Table of density, formation energy and volume per atom for crystals that contain palladium

The table lists density, formation energy and volume per atom for 10 crystals that contain palladium, calculated with N12 in VASP.

```
crystal   structure  density (g/cm³)  formation energy (eV/atom)  volume per atom (Å³)
BaPdS3     P6_3/mmc            5.057                       -0.81                  22.3
CaPdTe       I4_1md            6.235                       -0.91                  24.3
BaPdSe3    P6_3/mmc            6.364                       -0.82                  25.1
BaPdO3     P6_3/mmc            6.639                       -1.39                  14.6
SrPdTe       I4_1md            6.737                       -1.00                  26.4
SrPdGe3        I4mm            6.833                       -0.54                  20.0
NiCuPdSn       Pmmm           10.209                       -0.35                  14.1
NiCuPdSb       Pmmm           10.263                       -0.29                  14.2
InCuPd2      I4/mmm           10.692                       -0.46                  15.2
TiNbPd14       Cmmm           11.380                       -0.33                  14.9
```

The largest value of formation energy is found for NiCuPdSb, the smallest for BaPdO3. The two values are -0.29 eV/atom and -1.39 eV/atom. The data show a tendency for a higher formation energy to go with a higher density.

The tendency does not hold for BaPdS3 compared with BaPdO3. Although the formation energy of BaPdS3 is higher (-0.81 eV/atom against -1.39 eV/atom), its density, 5.057 g/cm³, is lower than the 6.639 g/cm³ of BaPdO3. BaPdSe3 and SrPdTe also run counter to the tendency. Of the two, BaPdSe3 has the higher formation energy (-0.82 eV/atom versus -1.00 eV/atom), while its density is lower (6.364 g/cm³ versus 6.737 g/cm³). Splitting the table into the 3 crystals that contain copper and the remainder gives mean formation energies of -0.37 eV/atom and -0.83 eV/atom, respectively. In the series BaPdO3 -1.39 eV/atom, BaPdS3 -0.81 eV/atom, BaPdSe3 -0.82 eV/atom, one element is replaced by the next one down its group at each step. The formation energy does not change monotonically along it.